Calculations with PBEsol in VASP gave the densities shown here. The table contains 18 crystals of space group R-3m. Unlike the other columns, the mean atomic mass is fixed by the formula.

```
crystal     mean atomic mass (u)  density (g/cm³)
IrRu                       146.6            17.77
MgSn2Bi2                   135.9             7.71
Pb5Se2S3                   129.0             8.01
CuIr                       127.9            16.37
MgPb                       115.8             7.50
AgRu                       104.5            11.71
NaLaTe2                    104.3             5.17
Hf5Al2C3                    98.2            10.53
CaLa2HfZn4                  94.7             6.96
YNb                         90.9             6.76
La2Ni7                      76.5             8.89
Fe4Rh                       65.3             9.18
Y2C                         63.3             4.72
LiIn                        60.9             4.88
Zr3NbO8                     41.2             6.42
Al4Ni3                      40.6             5.18
MnO                         35.5             5.66
Sc4Al3N7                    25.6             4.27
```

A higher density tends to go with a higher mean atomic mass. The rule does not hold for every pair. Fe4Rh and NaLaTe2 go against this tendency. Fe4Rh has the higher density of the two (9.18 g/cm³ against 5.17 g/cm³). Yet its mean atomic mass is lower (65.3 u against 104.3 u). Heavier atoms would raise the density of NaLaTe2. A larger volume per atom lowers it again. The volume per atom is 33.5 Å³ for NaLaTe2 and 11.8 Å³ for Fe4Rh. The volume wins, and NaLaTe2 is the less dense of the two.